Minimum direct gap and energy above the bulk of sheets that contain scandium from calculation

For 6 sheets that contain scandium, the minimum direct gap and energy above the bulk listed here were calculated with rVV10, using VASP 6.6.1.

| crystal | form | minimum direct gap (eV) | energy above the bulk (J/m²) |
|---|---|---|---|
| Sc2CCl2 | 2 layers | 1.13 | 0.32 |
| Sc2Ge2Se5 | 2 layers | 0.93 | 0.35 |
| Sc4Te5Se | single layer | 0.42 | 0.37 |
| ScGe2SbS5 | single layer | 0.96 | 0.44 |
| ScBiSb2Te6 | 2 layers | 0.53 | 0.44 |
| ScSbSe3 | single layer | 1.39 | 0.45 |

The minimum direct gap ranges from 0.42 eV for Sc4Te5Se to 1.39 eV for ScSbSe3. In this table the energy above the bulk and the minimum direct gap show no clear relation.